This table holds calculated degree of spin polarisation near the Fermi level and Fermi velocity for 7 crystals of space group C2/m. The method is r2SCAN, the program VASP 6.6.1. All structures had first been relaxed, using PBE.

| crystal | degree of spin polarisation (%) | mean Fermi velocity (×10⁵ m/s) |
|---|---|---|
| FeNi3 | 71.59 | 3.041 |
| CoPd | 72.58 | 3.347 |
| NiPd | 76.73 | 2.913 |
| Co3Ru | 24.42 | 3.660 |
| MnFe3 | 56.90 | 3.584 |
| Co2IrRu | 23.33 | 3.773 |
| FeCo3 | 61.92 | 3.910 |

At 76.73 %, the degree of spin polarisation near the Fermi level of NiPd is the highest in the table. At 23.33 %, that of Co2IrRu is the lowest. Degree of spin polarisation near the Fermi level and Fermi velocity tend to move in opposite directions, a higher degree of spin polarisation near the Fermi level mostly paired with a lower Fermi velocity. One exception is FeCo3. Its degree of spin polarisation near the Fermi level is higher than that of Co3Ru, 61.92 % against 24.42 %, but its Fermi velocity is higher, 3.910 ×10⁵ m/s against 3.660 ×10⁵ m/s. For the 4 crystals that contain cobalt, the mean degree of spin polarisation near the Fermi level is 45.56 %. For the rest it is 68.41 %.